VASP 6.6.1 calculations with SG4 provided the elastic constant C13 and elastic constant C11 of the 12 crystals that contain gallium in the table.

```
crystal     structure  C13 (GPa)  C11 (GPa)
Ga2TeSe2       I4_1md       9.08         52
Ga2TeS2        I4_1md      12.13         57
Zn2GaAgTe4      I-42m      41.18         67
Ga2In5As7         R3m      34.91         99
Ga3CuP2Se2      P-4m2      60.87        138
Al4GaAs3P2      I-4m2      59.50        143
Ga3CuP2S2       P-4m2      67.62        156
Sc2GaAg        P4/mmm      75.81        162
Sc2AlGa        P4/mmm      73.52        170
Sc2GaCu        P4/mmm      75.04        172
Sc2ZnGa        P4/mmm      70.74        176
Ga2In5N7          R3m      87.98        233
```

Of the crystals listed, Ga2In5N7 has the highest elastic constant C11 (233 GPa) and Ga2TeSe2 the lowest (52 GPa). Where the elastic constant C13 is higher, the elastic constant C11 is mostly higher too. Although Sc2GaAg has a higher elastic constant C13 than Sc2ZnGa (75.81 GPa and 70.74 GPa), its elastic constant C11 of 162 GPa is lower than the 176 GPa of Sc2ZnGa. For the 3 crystals that contain tellurium, the elastic constant C11 averages 59 GPa. The remaining crystals average 161 GPa.